**Density, maximum zone-centre phonon frequency without LO shift, minimum optical phonon frequency and volume per atom of crystals that contain hydrogen**

For this part of the report, 9 crystals that contain hydrogen were calculated with rVV10 in the unnamed plane-wave code, and their density, maximum zone-centre phonon frequency without LO shift, minimum optical phonon frequency and volume per atom are given in the table.

```
crystal                density (g/cm³)  max. phonon at Γ, no LO shift (cm⁻¹)  min. optical phonon at Γ (cm⁻¹)  volume per atom (Å³)
H5C7 (P2_1)                       1.31                                3129.1                             36.3                 9.447
H9C11O (P-1)                      1.38                                3139.0                             39.7                 9.001
H3C4N (P-1)                       1.39                                3192.9                             31.2                 9.740
H8C13 (P-1)                       1.45                                3106.4                             40.8                 8.984
H4CN2O (P2_12_12)                 1.49                                3476.1                             96.8                 8.385
PH2C8OF3 (P-1)                    1.90                                3153.8                             34.3                11.779
CuH12C4N20F2 (P4nc)               2.07                                3413.4                             46.3                 9.072
SiH22C16Br6N2F2 (P-1)             2.26                                3168.4                             23.2                11.812
VCuH4O4 (P-1)                     3.15                                3486.5                             94.2                 9.635
```

VCuH4O4 had the highest density of all the crystals, 3.15 g/cm³, whereas the density of H5C7 was the lowest, 1.31 g/cm³. When the crystals were compared, those with a higher density mostly also had a higher maximum zone-centre phonon frequency without LO shift. An exception to this was SiH22C16Br6N2F2: its density (2.26 g/cm³) was higher than that of H4CN2O (1.49 g/cm³), but its maximum zone-centre phonon frequency without LO shift (3168.4 cm⁻¹) was lower than that of H4CN2O (3476.1 cm⁻¹).